For 11 point defects in crystals that contain tin, the distance to the site's neighbours, change in volume per atom and density of states near the Fermi level were calculated with PBE using Quantum ESPRESSO 7.5, and the values are given below.

| crystal | crystal structure | defect | mean distance to neighbours (Å) | change in volume (%) | DOS within 0.4 eV of the Fermi level (states/eV per atom) |
|---|---|---|---|---|---|
| La3Sn | Cu3Au type | Bi-doped, cell of 32 atoms | 3.60 | 0.3 | 1.20 |
| La6SnPb | P4/mmm | 4.17% Ca | 3.59 | −0.1 | 1.22 |
| SiSn2Pb | Pmm2 | 25% In | 2.91 | −0.4 | 0.26 |
| InCu4Au3Sn4 | P4mm | Pd-doped, cell of 24 atoms | 2.86 | −1.1 | 0.36 |
| CuAu5Sn6 | P-3m1 | 20% Pd | 2.80 | −2.6 | 0.39 |
| SnP | P-3m1 | Pb-doped, cell of 36 atoms | 2.79 | 0.9 | 0.21 |
| Ge2SnPb | P-4m2 | 25% P | 2.71 | 0.2 | 0.29 |
| Fe3Sn | P6_3/mmc | 25% Zn | 2.69 | −3.9 | 0.70 |
| GeSn2C | R3m | 25% P | 2.60 | −0.5 | 0.22 |
| SiGe2Sn | R3m | Al-doped, +3% biaxial strain in the (0001) plane, cell of 28 atoms | 2.52 | −0.6 | 0.15 |
| SiGeSn | P3m1 | 25% Ga | 2.51 | −3.6 | 0.19 |

For La6SnPb with 4.17% Ca a density of states near the Fermi level of 1.22 states/eV per atom was obtained, the highest in the set, and for Al-doped SiGe2Sn one of 0.15 states/eV per atom, the lowest. Crystals with a higher density of states near the Fermi level tend to have a larger distance to the site's neighbours as well. One exception is given by Fe3Sn with 25% Zn, whose density of states near the Fermi level (0.70 states/eV per atom) is higher than that of SiSn2Pb with 25% In (0.26 states/eV per atom) while its distance to the site's neighbours (2.69 Å) is smaller than that of SiSn2Pb with 25% In (2.91 Å). The mean density of states near the Fermi level is 0.21 states/eV per atom for the 4 crystals that contain germanium and 0.62 states/eV per atom for all others.